The table lists the densities of 6 crystals of space group P4/mmm that contain platinum, calculated with LDA in VASP 6.6.1. The mean atomic mass was obtained from the formula and is not an output of the runs.

```
crystal	density (g/cm³)	mean atomic mass (u)
VPt	15.1	123.01
NiPt	16.9	126.89
ZnPt	15.8	130.23
PtTc	17.1	146.04
CdPt	15.9	153.75
HgPt	19.4	197.84
```

The density ranges from 15.1 g/cm³ for VPt to 19.4 g/cm³ for HgPt. There is a tendency for the density to be higher when the mean atomic mass is higher.

The tendency does not hold for ZnPt and NiPt. Although ZnPt has a higher mean atomic mass (130.23 u against 126.89 u), its density of 15.8 g/cm³ is lower than the 16.9 g/cm³ of NiPt. Comparing ZnPt with NiPt, the heavier atoms point to a higher density for ZnPt. The larger volume per atom of ZnPt, 13.7 Å³ against 12.4 Å³, reverses this and makes ZnPt the less dense crystal. In the series ZnPt 15.8 g/cm³, CdPt 15.9 g/cm³, HgPt 19.4 g/cm³, one element moves down its group and the density rises at each step.